**Crystals of space group P3_121: minimum direct gaps**

For this exercise, 10 crystals of space group P3_121 were calculated with GLLB-SC in GPAW 26.7.0, and the table gives their minimum direct gaps. These calculations start from structures that had already been relaxed with PBEsol. The mean atomic mass in the table is simply derived from the formula of each crystal.

| crystal | mean atomic mass (u) | minimum direct gap (eV) |
|---|---|---|
| B2O3 | 13.9 | 11.2 |
| BeF2 | 15.7 | 14.7 |
| SrLi2SiO4 | 24.2 | 8.9 |
| TiO2 | 26.6 | 5.9 |
| CdF2 | 50.1 | 5.3 |
| SnO2 | 50.2 | 4.2 |
| SiSe2 | 62.0 | 2.9 |
| HfO2 | 70.2 | 9.0 |
| HgSe | 139.8 | 1.3 |
| HgTe | 164.1 | 0.8 |

The minimum direct gap ranges from 0.8 eV for HgTe up to 14.7 eV for BeF2. On the whole, the mean atomic mass decreases as the minimum direct gap increases. A case that runs against it is HfO2, whose minimum direct gap of 9.0 eV exceeds the 5.3 eV of CdF2, while its mean atomic mass of 70.2 u is higher than the value for CdF2, 50.1 u.